Data brief: outward shift of the neighbours and maximum shift of a host atom of silicon vacancies

The table lists the outward shift of the neighbours and maximum shift of a host atom of 9 silicon vacancies, calculated with r2SCAN in the unnamed code.

| crystal | crystal structure | defect | mean outward shift of neighbours (Å) | max. shift of a host atom (Å) |
|---|---|---|---|---|
| Si5Ge4Sn | Imm2 | Si vacancy (site 4 of 5), cell of 49 atoms | -0.6 | 2.427 |
| SiGeSn | P3m1 | Si vacancy (next to 3 Si and 1 Sn), cell of 23 atoms | -0.5 | 2.019 |
| Si11Ge3 | Cm | Si vacancy (site 9 of 11), cell of 55 atoms | -0.2 | 0.325 |
| Ti3WSi3Ge | Pm | Si vacancy (next to 4 Ge, 2 Si, 4 Ti and 2 W), cell of 31 atoms | -0.1 | 0.415 |
| Si15Ge | Cm | Si vacancy (site 3 of 15), cell of 47 atoms | 0.0 | 0.278 |
| W2MoSi5Ge | Cm | Si vacancy (next to 1 Ge, 1 Mo, 4 Si and 4 W), cell of 26 atoms | 0.0 | 0.118 |
| Co3PdSi8 | Cmmm | Si vacancy (next to 4 Co and 6 Si), cell of 23 atoms | 0.0 | 0.080 |
| TaW2Si6 | C2/m | Si vacancy (next to 5 Si, 3 Ta and 2 W), cell of 26 atoms | 0.0 | 0.087 |
| CoNiPt2Si4 | Pm | Si vacancy (site 2 of 4), cell of 31 atoms | 0.0 | 0.116 |

Crystals with a larger outward shift of the neighbours mostly had a smaller maximum shift of a host atom. The Si vacancy in Ti3WSi3Ge and the Si vacancy in Si11Ge3 went against this tendency. The Si vacancy in Ti3WSi3Ge had the larger outward shift of the neighbours (-0.1 Å against -0.2 Å), yet its maximum shift of a host atom (0.415 Å) was larger than that of the Si vacancy in Si11Ge3 (0.325 Å). The Si vacancy in Si5Ge4Sn had the largest maximum shift of a host atom, at 2.427 Å, and the Si vacancy in Co3PdSi8 the smallest, at 0.080 Å.